## Table of density of states near the Fermi level and maximum atomic spin moment for point defects in crystals that contain palladium

The table lists the density of states near the Fermi level and maximum atomic spin moment of 15 point defects in crystals that contain palladium, as calculated with PBE in VASP 6.6.1.

| crystal | crystal structure | defect | DOS within 0.4 eV of the Fermi level (states/eV per atom) | max. spin moment of an atom (μB) |
|---|---|---|---|---|
| Ni3Pd | Cu3Au type | 4.17% Au | 1.545 | 0.708 |
| Ni4Pd3 | R-3m | 8.33% Li | 1.448 | 0.767 |
| NiPd | R-3m | 12.5% Cd | 1.339 | 0.781 |
| Co2Pd | I4/mmm | 20% Ni | 1.072 | 1.763 |
| Co5Pd2 | R-3m | 20% Ni | 1.181 | 1.837 |
| Fe3Pd | Cu3Au type | N interstitial, cell of 33 atoms | 1.055 | 2.708 |
| Co5Pd | P-6m2 | 5% Fe | 0.996 | 2.767 |
| Fe2CoPd | P4/mmm | 25% Cu | 0.823 | 2.837 |
| Fe2Ni3PdRu2 | P4mm | 8.33% Ag | 1.260 | 2.874 |
| FePd | R-3m | 12.5% Ag | 0.957 | 2.914 |
| FeCoPd2 | Pmmm | Cu-doped, cell of 32 atoms | 1.014 | 3.087 |
| MnPd | P4/mmm | Mn-on-Pd antisite, cell of 32 atoms | 0.549 | 3.807 |
| FePd3 | Cu3Au type | 25% Mn | 0.907 | 3.898 |
| MnZnPd4 | P2_1/m | Mn-on-Pd antisite (next to 2 Mn, 8 Pd and 3 Zn), cell of 24 atoms | 0.410 | 3.937 |
| MnPdAs | P-62m | Pd-on-As antisite (next to 6 Mn and 3 Pd), cell of 27 atoms | 0.533 | 3.938 |

Crystals with a larger maximum atomic spin moment tend to have a lower density of states near the Fermi level. One departure is seen for Fe2Ni3PdRu2 with 8.33% Ag, whose maximum atomic spin moment of 2.874 μB is larger than the 2.708 μB of the N interstitial in Fe3Pd, while its density of states near the Fermi level of 1.260 states/eV per atom is higher than the 1.055 states/eV per atom of the N interstitial in Fe3Pd. A further exception is formed by Cu-doped FeCoPd2 and Fe2CoPd with 25% Cu: Cu-doped FeCoPd2 has the larger maximum atomic spin moment of the two (3.087 μB against 2.837 μB), yet its density of states near the Fermi level is higher than that of Fe2CoPd with 25% Cu (1.014 states/eV per atom against 0.823 states/eV per atom). The density of states near the Fermi level ranges from 0.410 states/eV per atom for the Mn-on-Pd antisite in MnZnPd4 to 1.545 states/eV per atom for Ni3Pd with 4.17% Au. The 3 crystals that contain manganese have a mean density of states near the Fermi level of 0.497 states/eV per atom, against 1.133 states/eV per atom for the remaining ones. FePd3 with 25% Mn and the Mn-on-Pd antisite in MnZnPd4 have nearly the same maximum atomic spin moment (3.898 μB and 3.937 μB), but clearly different values of density of states near the Fermi level (0.907 states/eV per atom and 0.410 states/eV per atom).